# Calculated refractive index, transverse speed of sound, effective electron mass and elastic constant C44 for crystals that contain tin

Below are the refractive index, transverse speed of sound, effective electron mass and elastic constant C44 of 9 crystals that contain tin. All values were calculated with PBEsol using VASP. Calculations of this kind don't show whether all of these crystals can be made, and some of them exist only on paper.

```
crystal	long-wavelength refractive index	transverse speed of sound (km/s)	electron mass (mₑ)	C44 (GPa)
SrTi2SnO6 (Fm-3m)	2.8	4.322	0.58	101.6
MgCdGeSnO6 (R3)	2.2	3.690	0.23	83.7
TaCoSn (half-Heusler)	4.6	2.821	1.20	81.2
HfZn2SnO6 (R3)	2.2	3.211	0.29	76.5
SnSb2O6 (P-31m)	2.3	2.720	0.35	36.4
GeSnS4 (I-4)	2.5	1.710	0.33	18.8
SnS2 (I-42d)	2.4	1.401	0.29	15.0
K2SnCl6 (Fm-3m)	1.7	1.640	0.44	9.4
K4SnS4 (P-43m)	1.9	1.918	0.41	7.8
```

As a rough rule here, the higher the elastic constant C44, the higher the transverse speed of sound. SnS2 and K4SnS4 go against this. The elastic constant C44 of SnS2 is higher (15.0 GPa versus 7.8 GPa), but its transverse speed of sound, 1.401 km/s, is lower than the 1.918 km/s of K4SnS4. The 3 crystals that contain sulfur have a mean elastic constant C44 of 13.9 GPa, compared with 64.8 GPa for the rest. The elastic constant C44 is highest for SrTi2SnO6 and lowest for K4SnS4, with values of 101.6 GPa and 7.8 GPa.